Calculated effective hole mass, lattice parameter b and lattice parameter a for crystals of space group Pm

The table lists the effective hole mass, lattice parameter b and lattice parameter a of 6 crystals of space group Pm, all calculated with optB86b-vdW in VASP 6.6.1.

| crystal | hole mass (mₑ) | b (Å) | a (Å) |
|---|---|---|---|
| TiPtSe2S2 | 0.66 | 3.550 | 5.84 |
| ZrPtSe2S2 | 0.58 | 3.681 | 5.92 |
| PtSnSe2S2 | 0.37 | 3.729 | 5.53 |
| Sn4TeSeS2 | 0.56 | 4.156 | 4.56 |
| Cd2Bi2BrClO4 | 2.25 | 4.210 | 6.25 |
| LiAuH2S2 | 0.37 | 4.250 | 4.71 |

In most pairs of crystals, the one with the larger effective hole mass also has the larger lattice parameter a. Compare Sn4TeSeS2 and PtSnSe2S2: the effective hole mass is 0.56 mₑ for Sn4TeSeS2 and 0.37 mₑ for PtSnSe2S2, while the lattice parameter a is 4.56 Å and 5.53 Å. Against the tendency, the lattice parameter a of Sn4TeSeS2 is smaller. A calculation of this kind does not establish that a crystal can be made. Several of the crystals listed exist only on paper.